## Table of minimum optical phonon frequency and Poisson's ratio for crystals that contain germanium

The table lists the minimum optical phonon frequency and Poisson's ratio of 7 crystals that contain germanium, calculated with LDA in CP2K.

```json
[
  {"crystal": "Al2GeSe", "structure": "I-42d", "min. optical phonon at Γ (cm⁻¹)": 84.3, "Poisson's ratio": 0.270},
  {"crystal": "Si5GeSn2", "structure": "P-42m", "min. optical phonon at Γ (cm⁻¹)": 74.0, "Poisson's ratio": 0.228},
  {"crystal": "Ge2SnS3", "structure": "Cm", "min. optical phonon at Γ (cm⁻¹)": 71.5, "Poisson's ratio": 0.269},
  {"crystal": "Ge3C", "structure": "P-4m2", "min. optical phonon at Γ (cm⁻¹)": 67.3, "Poisson's ratio": 0.218},
  {"crystal": "Ge2SnS3", "structure": "P3m1", "min. optical phonon at Γ (cm⁻¹)": 60.1, "Poisson's ratio": 0.256},
  {"crystal": "Si4GeSn3", "structure": "Cm", "min. optical phonon at Γ (cm⁻¹)": 33.5, "Poisson's ratio": 0.256},
  {"crystal": "Al2Ge2Se5", "structure": "P-3m1", "min. optical phonon at Γ (cm⁻¹)": -38.6, "Poisson's ratio": 0.292}
]
```

In this table, no clear link between the Poisson's ratio and the minimum optical phonon frequency can be seen. The minimum optical phonon frequency ranges from -38.6 cm⁻¹ for Al2Ge2Se5 to 84.3 cm⁻¹ for Al2GeSe.

When reading the phonon frequencies below, treat any negative value as an imaginary frequency. Such a frequency shows that the structure is not stable in this form.